### Calculated density of states near the Fermi level, change in volume per atom and substitution energy of vanadium-doped crystals

Calculated values of the density of states near the Fermi level, change in volume per atom and substitution energy are reported for 9 vanadium-doped crystals. The unnamed code was used throughout, with PBEsol as the method.

```
crystal  crystal structure                                                               defect  DOS within 0.4 eV of the Fermi level (states/eV per atom)  change in volume (%)  substitution energy (eV)
ScTe             NiAs type    V-doped, +1% biaxial strain in the (0001) plane, cell of 36 atoms                                                        0.8                -0.757                     2.323
AlRu             CsCl type                                            V-doped, cell of 32 atoms                                                        0.7                 0.552                     0.629
Ti2Rh               I4/mmm                                            V-doped, cell of 27 atoms                                                        0.6                -0.745                     0.530
Ta2Ni3              P4/nmm                                            V-doped, cell of 40 atoms                                                        0.5                -0.850                     0.507
TiCr2          cubic Laves                                            V-doped, cell of 24 atoms                                                        0.7                -0.799                     0.375
Ti2NbN3             I4/mmm                                            V-doped, cell of 30 atoms                                                        0.4                -1.500                    -0.005
W                    Pm-3n                                            V-doped, cell of 32 atoms                                                        0.4                -0.558                    -0.130
MoN                 P6_3mc                                            V-doped, cell of 32 atoms                                                        0.4                -0.842                    -1.238
ReO3                P6_322  V-doped, +1.5% biaxial strain in the (0001) plane, cell of 24 atoms                                                        0.3                -0.471                    -1.454
```

The change in volume per atom does not vary in any systematic way with the substitution energy for these crystals. When the crystals are grouped, the 3 that contain titanium show a mean change in volume per atom of -1.015 %, while the remainder show -0.488 %.

Only neutral defects are treated here. Their energies are referenced to the pure elements, with which atoms are exchanged.